Arsenic interstitials in crystals that contain arsenic compared by density of states near the Fermi level and maximum shift of a host atom

For 13 arsenic interstitials in crystals that contain arsenic, the density of states near the Fermi level and maximum shift of a host atom were calculated with PBEsol, using VASP. The results are collected in the table that follows.

| crystal | crystal structure | defect | DOS within 0.4 eV of the Fermi level (states/eV per atom) | max. shift of a host atom (Å) |
|---|---|---|---|---|
| TaSiAs | P4/nmm | As interstitial, cell of 25 atoms | 0.34 | 2.11 |
| Fe4SbAs | P4mm | As interstitial, cell of 25 atoms | 0.94 | 1.97 |
| Ga2InSb2As | P3m1 | As interstitial, cell of 25 atoms | 0.18 | 1.48 |
| AlGaAsN | P3m1 | As interstitial, cell of 37 atoms | 0.13 | 1.42 |
| LaOs4As12 | Im-3 | As interstitial, cell of 35 atoms | 0.10 | 1.25 |
| In3As2N | P3m1 | As interstitial, cell of 25 atoms | 0.22 | 1.21 |
| CdCoAs | P4/nmm | As interstitial, cell of 25 atoms | 0.59 | 1.16 |
| YCuAs2 | P4/nmm | As interstitial, cell of 33 atoms | 0.30 | 1.12 |
| In2AsN | P-4m2 | As interstitial, cell of 33 atoms | 0.11 | 0.89 |
| MoAs | P6_3/mmc | As interstitial, cell of 33 atoms | 0.50 | 0.77 |
| ScAlInAs3 | P3m1 | As interstitial, cell of 25 atoms | 0.25 | 0.74 |
| Nb2AsC | P6_3/mmc | As interstitial, cell of 33 atoms | 0.39 | 0.43 |
| InPd5As | P4/mmm | As interstitial, cell of 29 atoms | 0.36 | 0.11 |

The density of states near the Fermi level ranges from 0.10 states/eV per atom for the As interstitial in LaOs4As12 to 0.94 states/eV per atom for the As interstitial in Fe4SbAs. Within this set, density of states near the Fermi level and maximum shift of a host atom vary without an evident link. For the 3 members of the table that contain nitrogen, the mean density of states near the Fermi level comes to 0.15 states/eV per atom. The other crystals reach a mean of 0.40 states/eV per atom.